Below are maximum atomic spin moment and gap between filled and empty levels for 7 nitrogen vacancies. They come from calculations with PBEsol, carried out in SIESTA 5.4.2. Before these calculations, all structures were relaxed with PBE.

```
crystal	crystal structure	defect	max. spin moment of an atom (μB)	gap between filled and empty levels (eV)
Si3N4	P31c	N vacancy (site 4 of 4), cell of 27 atoms	0.2	0.00
Ge3N4	P6_3/m	N vacancy (site 1 of 2), cell of 41 atoms	0.1	0.00
AlN	rock salt	N vacancy, cell of 31 atoms	0.1	0.00
Si2GeN4	Cc	N vacancy (site 3 of 4), cell of 27 atoms	0.3	0.04
Si5GeN8	I-4	N vacancy (next to 1 Ge and 2 Si), cell of 27 atoms	0.3	0.16
Hf3Si3N8	R3	N vacancy (next to 2 Si), cell of 27 atoms	0.2	0.21
MgZnSi2N4	P2_1	N vacancy (site 1 of 4), cell of 31 atoms	0.3	0.33
```

In most pairs of crystals, the one with the larger maximum atomic spin moment also has the larger gap between filled and empty levels. For the N vacancy in Si2GeN4 and the N vacancy in Hf3Si3N8 the order is different: the N vacancy in Si2GeN4 has the larger maximum atomic spin moment (0.3 μB versus 0.2 μB), while its gap between filled and empty levels (0.04 eV) is smaller than that of the N vacancy in Hf3Si3N8 (0.21 eV).